Change in volume per atom, distance to the site's neighbours and maximum gap near the Fermi level of point defects in crystals that contain tin

This table contains 7 point defects in crystals that contain tin. Their change in volume per atom, distance to the site's neighbours and maximum gap near the Fermi level were not taken from experiment but calculated with r2SCAN+D3(BJ) in the unnamed code.

```
crystal    crystal structure                                                               defect  change in volume (%)  mean distance to neighbours (Å)  max. gap near the Fermi level (eV)
ZnSnP2                 I-42d                                           Se-doped, cell of 40 atoms                  0.01                            2.542                                0.93
Cd2SnO4                 Pbam                                           Ag-doped, cell of 28 atoms                  0.07                            2.369                                0.53
Si3SnC4                P-43m                                           Bi-doped, cell of 64 atoms                  0.48                            2.151                                2.08
SnC                   P6_3mc                                            B-doped, cell of 36 atoms                  0.80                            2.205                                0.86
SiGeSn2O8               Imm2                                           Sb-doped, cell of 48 atoms                  1.06                            1.998                                2.31
PtSnSeS3                P3m1  I-doped, −0.8% biaxial strain in the (0001) plane, cell of 24 atoms                  2.45                            3.010                                0.97
CaSnO3                   R-3                                            S-doped, cell of 40 atoms                  2.68                            2.507                                3.29
```

In general, a larger maximum gap near the Fermi level goes with a larger change in volume per atom in this table, although the relation does not hold for every pair. An exception to this tendency is Se-doped ZnSnP2: its maximum gap near the Fermi level is larger than that of Ag-doped Cd2SnO4 (0.93 eV against 0.53 eV), yet its change in volume per atom is smaller (0.01 % against 0.07 %). The largest maximum gap near the Fermi level in the table is found for S-doped CaSnO3 (3.29 eV), the smallest for Ag-doped Cd2SnO4 (0.53 eV).